The table below lists the elastic constant C11 and bulk modulus of 16 crystals that contain hafnium, calculated with PBEsol in the unnamed plane-wave code.

```
crystal    structure  C11 (GPa)  bulk modulus (GPa)
HfV3N4         Pm-3m     670.55              312.91
Hf2TiMoN4     I4/mmm     619.73              300.40
HfNbCN        I4_1md     648.65              288.25
Hf2NbCN2       P-3m1     523.17              287.01
HfTaVN3          P-6     483.37              279.23
ZrHfN2      P6_3/mmc     524.19              270.50
Hf2SiGeO8        I-4     431.12              240.69
HfIrSi         P-62m     409.70              232.59
HfNbN           P3m1     406.09              226.27
HfTiGe2O8        I-4     433.81              223.38
MgHf2ZnO6         R3     296.06              161.24
HfTaCu2        P-6m2     186.52              143.94
HfCu       CsCl type     155.67              138.32
HfZn2Ga       P4/mmm     204.75              118.73
ScHfAl        P4/nmm     100.39               78.05
BaHfAs2         R-3m     113.99               70.13
```

The elastic constant C11 ranges from 100.39 GPa for ScHfAl to 670.55 GPa for HfV3N4. A higher elastic constant C11 mostly goes together with a higher bulk modulus in this table.

The tendency does not hold for HfTiGe2O8 and HfIrSi: with 433.81 GPa the elastic constant C11 of HfTiGe2O8 is higher than the 409.70 GPa of HfIrSi, while the bulk modulus of HfTiGe2O8, 223.38 GPa, is lower than that of HfIrSi, 232.59 GPa. Dividing the table into the 7 crystals that contain nitrogen and the remainder gives mean elastic constants C11 of 553.68 GPa and 259.11 GPa, respectively.